For 6 crystals that contain oxygen, we calculated the density, minimum direct gap and electronic permittivity with PBE in VASP, and the results are listed in the table. One column is not a result of the calculations at all: the mean atomic mass is given by the formula.

```
crystal,structure,density (g/cm³),minimum direct gap (eV),electronic relative permittivity,mean atomic mass (u)
CdTiO3,R-3,5.643,2.976,5.698,42
Sr2SO,R-3m,4.144,2.890,4.451,56
HfSnO4,P-42_1m,7.879,2.371,4.594,60
TiTaAlO6,P4_2nm,6.124,1.969,5.779,39
TiTaGaO6,P4_2nm,6.592,1.786,6.100,44
ScBiTeO2,I4mm,7.357,1.486,13.273,83
```

The electronic permittivity runs from 4.451 for Sr2SO up to 13.273 for ScBiTeO2. As a rule, the crystals with a larger minimum direct gap have a lower electronic permittivity, though the rule is not strict. A counterexample is CdTiO3, which has a larger minimum direct gap than Sr2SO (2.976 eV against 2.890 eV) and still an electronic permittivity that is higher (5.698 against 4.451). These results do not tell us whether each crystal can be made. Some of them exist only as calculations.